**Calculated values of minimum direct gap, effective electron mass and effective hole mass: crystals that contain sulfur**

This entry collects minimum direct gap, effective electron mass and effective hole mass for 6 crystals that contain sulfur. The values come from PBE+D3(BJ) calculations carried out in SIESTA. Before these calculations, the structures had been relaxed using PBEsol.

```
crystal    structure  minimum direct gap (eV)  electron mass (mₑ)  hole mass (mₑ)
Ga5CuS8        P-42m                    1.302                 0.2           1.287
InAuS3          C2/c                    0.532                 0.5           0.988
MgCu2SnS4        I-4                    0.515                 0.1           0.353
Zn2CdSeS2       P3m1                    0.943                 0.1           0.355
Al2GaInS6         Pm                    1.483                 0.4           0.963
Cd2SeS          P3m1                    0.971                 0.1           0.317
```

As a rule, though not always, a larger effective electron mass comes with a larger effective hole mass. Compare InAuS3 and Ga5CuS8: the effective electron mass is larger for InAuS3 (0.5 mₑ as opposed to 0.2 mₑ), yet the effective hole mass of InAuS3 is smaller, at 0.988 mₑ against 1.287 mₑ.